Given below are formation energy, density and mean nearest-neighbour distance of 16 crystals of space group C2/m, as calculated with PBE using the unnamed code. Mean atomic masses are taken from the formulas, not from the calculations.

| crystal | formation energy (eV/atom) | density (g/cm³) | mean atomic mass (u) | mean nearest-neighbour distance (Å) |
|---|---|---|---|---|
| Ge3Bi2Te3Se3 | −0.111 | 6.422 | 114.1 | 2.8695 |
| Ta3S4 | −0.942 | 9.093 | 95.9 | 2.4822 |
| InAuSn | −0.119 | 9.599 | 143.5 | 2.8867 |
| Li2PdPt2SN8 | 0.745 | 7.043 | 46.8 | 1.9078 |
| Al2Ga3InN6 | −0.239 | 6.456 | 38.5 | 2.0666 |
| YSc5N6 | −1.832 | 4.572 | 33.1 | 2.2556 |
| In3AuSn4 | 0.028 | 7.316 | 127.0 | 2.9406 |
| MnPd | −0.117 | 8.775 | 80.7 | 2.6638 |
| Hf4CdPt | −0.384 | 13.647 | 170.2 | 2.9484 |
| MgZnO2 | −1.982 | 5.108 | 30.4 | 2.1335 |
| Rh5Ir | −0.010 | 13.858 | 117.8 | 2.7010 |
| ZrTiN2 | −1.670 | 6.333 | 41.8 | 2.1653 |
| Na2CO3 | −1.752 | 2.446 | 17.7 | 1.6914 |
| Cs2LaYZn2Te6 | −1.143 | 4.927 | 115.8 | 2.9768 |
| CoNi2Pt | −0.036 | 12.539 | 92.8 | 2.5306 |
| Nb3CN2 | −0.878 | 8.023 | 53.1 | 2.1938 |

A tendency is seen: as the mean nearest-neighbour distance rises, the mean atomic mass mostly rises with it. The trend is not followed by YSc5N6 and Li2PdPt2SN8. The mean nearest-neighbour distance of YSc5N6 is larger (2.2556 Å, against 1.9078 Å for Li2PdPt2SN8), while the mean atomic mass of YSc5N6, at 33.1 u, is lower than the 46.8 u of Li2PdPt2SN8. Cs2LaYZn2Te6 has the largest mean nearest-neighbour distance in the table, at 2.9768 Å. Na2CO3 has the smallest, at 1.6914 Å.